**Calculated maximum zone-centre phonon frequency without LO shift, Poisson's ratio, Young's modulus and elastic constant C33 for crystals of space group I4_1/amd**

We ran MACE-MPA-0 calculations in MACE for 15 crystals of space group I4_1/amd. The table shows the resulting maximum zone-centre phonon frequency without LO shift, Poisson's ratio, Young's modulus and elastic constant C33.

\begin{tabular}{lrrrr}
\hline
crystal & max. phonon at Γ, no LO shift (cm⁻¹) & Poisson's ratio & Young's modulus (GPa) & C33 (GPa) \\
\hline
TiV & 157.50 & 0.4230 & 46.8 & 133.1 \\
Sn & 109.27 & 0.3783 & 33.3 & 80.3 \\
HfSiS4 & 521.32 & 0.3333 & 80.3 & 182.3 \\
ZnAu2O4 & 610.86 & 0.3271 & 63.8 & 54.2 \\
CoCu & 230.09 & 0.3051 & 187.1 & 214.3 \\
MoB2 & 768.84 & 0.3009 & 366.7 & 570.6 \\
NaLaO2 & 343.88 & 0.2977 & 104.5 & 91.8 \\
BaLi4N2 & 630.90 & 0.2932 & 55.4 & 105.4 \\
SrLi4N2 & 694.52 & 0.2837 & 65.0 & 105.2 \\
CaLi4N2 & 764.27 & 0.2550 & 89.2 & 129.8 \\
NbWSi4 & 402.17 & 0.2297 & 404.4 & 591.0 \\
WMoSi4 & 402.58 & 0.2233 & 460.6 & 574.3 \\
YScN2 & 482.46 & 0.2193 & 315.2 & 373.0 \\
Sc2N & 442.64 & 0.2183 & 191.5 & 177.9 \\
TaB2 & 727.37 & 0.1916 & 607.1 & 679.7 \\
\hline
\end{tabular}

- On the whole, the elastic constant C33 is higher in crystals whose Young's modulus is higher.
- Compare NaLaO2 (Young's modulus 104.5 GPa, elastic constant C33 91.8 GPa) with TiV (Young's modulus 46.8 GPa, elastic constant C33 133.1 GPa). Here the crystal with the higher Young's modulus has the lower elastic constant C33.
- In the series CaLi4N2 129.8 GPa, SrLi4N2 105.2 GPa, BaLi4N2 105.4 GPa, the elastic constant C33 shows no steady trend.